The table lists the distance to the site's neighbours and change in volume per atom of 8 point defects in crystals that contain niobium. All values were calculated with CHGNet 0.3.0 in the chgnet package.

| crystal | crystal structure | defect | mean distance to neighbours (Å) | change in volume (%) |
|---|---|---|---|---|
| NbPO5 | P4/nmm | V-doped, cell of 28 atoms | 1.873 | -1.9 |
| Hf2TiNbN4 | Pmn2_1 | 12.5% Na | 2.295 | -0.3 |
| YNbO4 | P2/c | W-doped, cell of 24 atoms | 1.950 | 0.0 |
| NbRh3 | Cu3Au type | 4.17% Pd | 2.783 | 0.3 |
| Nb2AsP | Imm2 | 20% Si | 2.613 | 0.7 |
| TiNbAl6 | Cmmm | 2.78% Sn | 2.941 | 1.3 |
| Nb3Ge | Pm-3n | 12.5% Bi | 3.009 | 1.6 |
| HfNbCN | P4/mmm | 12.5% P | 2.470 | 3.0 |

The largest change in volume per atom belongs to HfNbCN with 12.5% P, with 3.0 %. The smallest change in volume per atom belongs to V-doped NbPO5, with -1.9 %. In most cases, a larger distance to the site's neighbours goes with a larger change in volume per atom. There may be exceptions. NbRh3 with 4.17% Pd does not fit the trend when compared with HfNbCN with 12.5% P. It has the larger distance to the site's neighbours of the two (2.783 Å and 2.470 Å). However, its change in volume per atom is smaller (0.3 % and 3.0 %).